**Crystals of space group P4mm that contain silicon: lattice parameter a, net spin moment per atom outside the frozen 4f shells and formation energy**

The table below lists lattice parameter a, net spin moment per atom outside the frozen 4f shells and formation energy for 6 crystals of space group P4mm that contain silicon, calculated with PBE in VASP. The mean atomic masses were worked out from the formulas alone.

| crystal | a (Å) | net moment per atom, without frozen 4f (μB) | formation energy (eV/atom) | mean atomic mass (u) |
|---|---|---|---|---|
| DyY3Fe4Si4 | 4.04 | 0.003 | −0.65 | 63.7 |
| TbY3Co4Si4 | 3.99 | 0.104 | −0.76 | 64.5 |
| La3SmNi4Si4 | 4.14 | 0.000 | −0.72 | 76.2 |
| Pr2Fe3CoSi4 | 4.07 | 0.157 | −0.53 | 62.1 |
| Ho4Fe5Si3 | 4.01 | 0.374 | −0.46 | 85.3 |
| Er2GaNi4Si3 | 3.96 | 0.000 | −0.77 | 72.3 |

- Averaged over the 3 crystals that contain iron, the net spin moment per atom outside the frozen 4f shells is 0.178 μB. For the rest it is 0.035 μB.
- Crystals with a higher formation energy tend to have a larger net spin moment per atom outside the frozen 4f shells as well, though not in every case.
- Compare DyY3Fe4Si4 and TbY3Co4Si4: formation energy −0.65 eV/atom and −0.76 eV/atom, net spin moment per atom outside the frozen 4f shells 0.003 μB and 0.104 μB. Here the crystal with the higher formation energy has the smaller net spin moment per atom outside the frozen 4f shells, against the trend.